# Table of density, elastic constant C11, elastic constant C12 and minimum optical phonon frequency for crystals of space group Pm-3m

The table below gives the density, elastic constant C11, elastic constant C12 and minimum optical phonon frequency of 10 crystals of space group Pm-3m. I calculated all values with PBEsol in VASP.

\begin{tabular}{lrrrr}
\hline
crystal & density (g/cm³) & C11 (GPa) & C12 (GPa) & min. optical phonon at Γ (cm⁻¹) \\
\hline
Mg3BiH3 & 3.2 & 83.21 & 14.21 & -438 \\
Li3BrO & 3.2 & 92.83 & 33.39 & 164 \\
Y3TlC & 7.0 & 183.10 & 33.89 & 79 \\
Sc3PbC & 6.4 & 229.83 & 42.61 & 126 \\
Mg3ZnS4 & 3.3 & 156.07 & 46.98 & 53 \\
Sc3SnN & 5.2 & 233.50 & 59.87 & 153 \\
Ti4C3N & 5.1 & 580.47 & 123.92 & 295 \\
NbV3C4 & 6.5 & 699.08 & 129.79 & 215 \\
Ta3InC & 13.9 & 221.69 & 209.92 & 118 \\
Nb4N & 8.3 & 261.81 & 212.30 & 138 \\
\hline
\end{tabular}

A higher elastic constant C12 usually goes together with a higher density in this table. Compared with Y3TlC, Ti4C3N has a higher elastic constant C12, 123.92 GPa against 33.89 GPa. Its density, however, is lower: 5.1 g/cm³ for Ti4C3N and 7.0 g/cm³ for Y3TlC. Taking the 5 crystals that contain carbon as a group, I obtain a mean density of 7.8 g/cm³, against 4.6 g/cm³ for all other entries. Where the table gives a phonon frequency with a minus sign, the frequency is in fact imaginary. Such a mode means that the crystal is not stable in the form I computed.